The data set covers 8 crystals of three elements. Their volume per atom and net spin moment per atom are computed values, from r2SCAN calculations run in VASP 6.6.1. The column giving mean atomic mass is obtained from each formula and is not an outcome of the calculations.

```
crystal,structure,mean atomic mass (u),volume per atom (Å³),net moment per atom (μB)
FeNi2Pt,P-3m1,92.1,12.4,1.2
Pr2SeO2,P-3m1,78.6,19.5,0.8
CrBO3,R-3c,22.2,8.7,0.6
MnHO2,I4/m,22.0,10.9,1.0
LiNdHg2,Heusler,138.1,24.6,1.0
Al2Ni5Pd,I4/mmm,56.7,11.6,0.2
ZrMnO3,R3c,38.8,12.1,0.0
Ta2CuO6,P4_2/mnm,57.9,11.4,0.1
```

Crystals with a higher mean atomic mass generally also have a larger volume per atom, although the pattern is not without exceptions. One counter-example is Ta2CuO6, whose mean atomic mass of 57.9 u is higher than the 38.8 u of ZrMnO3. Even so, its volume per atom is smaller, at 11.4 Å³ compared with 12.1 Å³.